## Density of states near the Fermi level, work function, surface energy and maximum atomic spin moment, calculated for films with (100) faces

The table gives density of states near the Fermi level, work function, surface energy and maximum atomic spin moment for 6 films with (100) faces, calculated with PBE in VASP.

```
crystal        crystal structure    film  DOS within 0.2 eV of the Fermi level (states/eV per atom)  work function (eV)  surface energy (J/m²)  max. spin moment of an atom (μB)
MnMo(100)                   Cmmm   9.3 Å                                                       1.04                 3.8                    2.5                               3.6
MgMnGe(100)               P4/nmm   5.8 Å                                                       0.69                 4.1                    1.3                               3.1
Fe2Co5(100)                 C2/m   3.9 Å                                                       1.50                 4.5                    2.6                               2.8
Co2Cu4Ag(100)               C2/m  10.5 Å                                                       0.77                 4.5                    1.7                               1.8
TaMnSi4(100)                C2/m  15.6 Å                                                       0.46                 4.6                    1.5                               1.3
TiAu3(100)                I4/mmm   6.4 Å                                                       0.82                 4.8                    1.2                               0.0
```

Broadly, work function falls as maximum atomic spin moment rises. Averaged over the 3 crystals that contain manganese, the work function is 4.2 eV, against 4.6 eV for the rest.